The distance to the site's neighbours and change in volume per atom given here for 10 indium-doped crystals are calculated values, obtained with r2SCAN in VASP.

| crystal | crystal structure | defect | mean distance to neighbours (Å) | change in volume (%) |
|---|---|---|---|---|
| AlN | wurtzite | In-doped, cell of 36 atoms | 2.102 | 2.47 |
| MgZnCd2O4 | Pm | In-doped, cell of 32 atoms | 2.084 | 2.25 |
| AlCo | CsCl type | In-doped, cell of 32 atoms | 2.523 | 2.17 |
| CuSbS2 | Pnma | In-doped, cell of 32 atoms | 2.478 | 1.88 |
| SiGe7 | P3m1 | In-doped, cell of 32 atoms | 2.564 | 1.88 |
| Si7Sn | P-43m | In-doped, cell of 32 atoms | 2.565 | 1.78 |
| Ba2ZrHfO6 | P4/mmm | In-doped, cell of 40 atoms | 2.160 | 0.97 |
| SrHfSb2Te2 | P4mm | In-doped, cell of 24 atoms | 3.064 | 0.84 |
| Al5AgWMo | P4/mmm | In-doped, cell of 32 atoms | 2.802 | 0.68 |
| Ge4SnC | P3m1 | In-doped, cell of 24 atoms | 2.581 | −0.67 |

Among the crystals listed, In-doped AlN has the largest change in volume per atom, at 2.47 %, and In-doped Ge4SnC the smallest, at −0.67 %. Crystals with a larger distance to the site's neighbours tend to have a smaller change in volume per atom. An exception is formed by In-doped SiGe7 and In-doped Ba2ZrHfO6: In-doped SiGe7 has the larger distance to the site's neighbours (2.564 Å against 2.160 Å), yet its change in volume per atom is larger (1.88 % against 0.97 %). Nearly equal distance to the site's neighbours (2.565 Å for In-doped Si7Sn, 2.581 Å for In-doped Ge4SnC) does not imply similar change in volume per atom here, as the values of 1.78 % and −0.67 % show.